Results for films with (11-20) faces: density of states near the Fermi level, surface energy and mean nearest-neighbour distance

The following table contains 14 films with (11-20) faces. For each, the density of states near the Fermi level, surface energy and mean nearest-neighbour distance were computed with PBEsol in GPAW 26.7.0.

| crystal | crystal structure | film | DOS within 0.2 eV of the Fermi level (states/eV per atom) | surface energy (J/m²) | mean nearest-neighbour distance (Å) |
|---|---|---|---|---|---|
| VReB4(11-20) | P-6m2 | 4.3 Å | 0.65 | 3.72 | 1.843 |
| VSiC2(11-20) | R3m | 7.7 Å | 0.41 | 2.32 | 1.857 |
| Si3GeSnC3(11-20) | P3m1 | 5.0 Å | 0.31 | 1.22 | 1.909 |
| SiGeC(11-20) | P3m1 | 9.9 Å | 0.26 | 1.04 | 1.972 |
| Si3C(11-20) | P3m1 | 10.1 Å | 0.18 | 0.63 | 2.000 |
| TiWC(11-20) | P3m1 | 6.0 Å | 0.88 | 3.65 | 2.046 |
| TaMoC2(11-20) | P-6m2 | 7.4 Å | 0.61 | 3.33 | 2.100 |
| Ta2AlC(11-20) | R-3m | 6.2 Å | 0.52 | 2.78 | 2.284 |
| Ge3Sn2C(11-20) | P3m1 | 7.9 Å | 0.24 | 0.73 | 2.289 |
| Mn2Co2SiGe(11-20) | P-6m2 | 6.0 Å | 0.95 | 2.18 | 2.372 |
| Al2CoCu3(11-20) | R-3m | 3.9 Å | 0.86 | 1.23 | 2.410 |
| Al4CuRu(11-20) | R-3m | 6.1 Å | 0.63 | 1.53 | 2.463 |
| PtRh(11-20) | R-3m | 5.5 Å | 2.00 | 2.54 | 2.605 |
| ZrHfSe4(11-20) | R-3m | 5.0 Å | 0.19 | 0.03 | 2.617 |

A higher surface energy mostly goes together with a higher density of states near the Fermi level in this table. Not every pair follows the trend, however. VReB4(11-20) has a higher surface energy than PtRh(11-20), with 3.72 J/m² compared with 2.54 J/m², but its density of states near the Fermi level of 0.65 states/eV per atom is lower than the 2.00 states/eV per atom of PtRh(11-20). Among the crystals in the table, 8 contain carbon. Their mean density of states near the Fermi level is 0.43 states/eV per atom, while that of the rest is 0.88 states/eV per atom. Of the crystals in the table, PtRh(11-20) has the highest density of states near the Fermi level at 2.00 states/eV per atom, and Si3C(11-20) the lowest at 0.18 states/eV per atom.